# Table of maximum gap near the Fermi level and maximum atomic spin moment for point defects in crystals that contain oxygen

The maximum gap near the Fermi level and maximum atomic spin moment of 17 point defects in crystals that contain oxygen are tabulated below. I obtained them from calculations with LAK, carried out in VASP 6.6.1. Structural relaxation was done separately, with r2SCAN, before the calculations reported here.

```
crystal    crystal structure                                            defect  max. gap near the Fermi level (eV)  max. spin moment of an atom (μB)
TiCd2SnO6                 R3                      Ti vacancy, cell of 39 atoms                                 2.0                              0.63
Mg2V2O7                  P-1                                          3.57% As                                 1.0                              1.00
Ta3NbO10                  Cm                                              5% N                                 1.8                              0.57
Ba3Nb2O8                R-3m                        Sn-doped, cell of 26 atoms                                 4.3                              0.26
ZrHf3O8                P-4m2                                          8.33% Ta                                 3.9                              0.72
LaGaO3                  R-3c                                           16.7% P                                 1.1                              0.34
LaTaSi2O8              I-4m2                      La vacancy, cell of 47 atoms                                 3.6                              0.27
HfTi2GeO8                 P3                                           4.17% N                                 2.8                              0.60
MgMnO3                   R-3                        Sn-doped, cell of 40 atoms                                 1.9                              3.42
LiTaO3                   R3c                        Fe-doped, cell of 40 atoms                                 1.7                              3.44
Sr3P2O8                 R-3m        Sr vacancy (6-fold site), cell of 51 atoms                                 6.5                              0.13
Y2TaNbO8                  C2  Nb-on-Y antisite (site 2 of 2), cell of 24 atoms                                 2.7                              1.65
Na2MoO4               spinel                         F-doped, cell of 28 atoms                                 3.0                              0.72
NaIO2F2                 Cmcm                        Hg-doped, cell of 24 atoms                                 2.3                              0.47
LaYAl2O6                Imm2                       Y vacancy, cell of 39 atoms                                 4.7                              0.42
Li2SiO3               Cmc2_1                      Li vacancy, cell of 47 atoms                                 6.0                              0.21
Na2WO4                spinel                        Ta-doped, cell of 28 atoms                                 5.3                              0.21
```

Fe-doped LiTaO3 has the largest maximum atomic spin moment in the table, at 3.44 μB, and the Sr vacancy in Sr3P2O8 the smallest maximum atomic spin moment, at 0.13 μB. Maximum gap near the Fermi level and maximum atomic spin moment broadly move in opposite directions. Most crystals with a larger maximum gap near the Fermi level have a smaller maximum atomic spin moment. Not every crystal fits. Compared with LaGaO3 with 16.7% P, ZrHf3O8 with 8.33% Ta has a larger maximum gap near the Fermi level (3.9 eV versus 1.1 eV) but a larger maximum atomic spin moment (0.72 μB versus 0.34 μB).